Maximum shift of a host atom and maximum gap near the Fermi level of point defects in crystals that contain zirconium

Using PBEsol in the unnamed plane-wave code, the maximum shift of a host atom and maximum gap near the Fermi level were calculated for 13 point defects in crystals that contain zirconium, and the results are tabulated below.

\begin{tabular}{lrrrr}
\hline
crystal & crystal structure & defect & max. shift of a host atom (Å) & max. gap near the Fermi level (eV) \\
\hline
ZrS2 & P2\_1/c & Cu interstitial, cell of 25 atoms & 0.252 & 0.56 \\
K2ZrSb2S6 & P-3 & S-on-Sb antisite, cell of 33 atoms & 0.254 & 0.68 \\
ZrTiPb2O6 & Pmm2 & O vacancy (next to 2 Zr), cell of 29 atoms & 0.154 & 1.34 \\
SrSc2ZrO6 & Pmc2\_1 & Sc interstitial, cell of 41 atoms & 0.817 & 3.28 \\
ZrHf2TiO8 & I-4 & Hf-on-Zr antisite, cell of 48 atoms & 0.008 & 3.45 \\
ZrTiO4 & Pmc2\_1 & Ti-on-Zr antisite, cell of 24 atoms & 0.351 & 2.71 \\
Ba2ZrTiO6 & Pmm2 & Zr-on-Ti antisite, cell of 40 atoms & 0.140 & 2.47 \\
ZrHfO4 & P-4m2 & Hf interstitial, cell of 25 atoms & 0.216 & 2.08 \\
ZrTi3O8 & Pmm2 & O vacancy (site 5 of 6), cell of 47 atoms & 0.339 & 2.46 \\
ZrGeO4 & P4/nbm & F interstitial, cell of 25 atoms & 0.183 & 3.49 \\
Sr2ZrTiO6 & I4/m & Sr vacancy, cell of 39 atoms & 0.241 & 2.77 \\
ZrTi2Pb3O9 & Cm & Ti vacancy (6-fold site), cell of 29 atoms & 1.168 & 0.73 \\
ZrHf2Ni4Sb4 & I-42m & Sb-on-Hf antisite, cell of 33 atoms & 0.070 & 0.39 \\
\hline
\end{tabular}

Values of maximum gap near the Fermi level range from 0.39 eV for the Sb-on-Hf antisite in ZrHf2Ni4Sb4 to 3.49 eV for the F interstitial in ZrGeO4. No clear link between the maximum shift of a host atom and the maximum gap near the Fermi level appears in these data. Averaged over the 10 crystals that contain oxygen, the maximum gap near the Fermi level is 2.48 eV. The remaining crystals average 0.54 eV.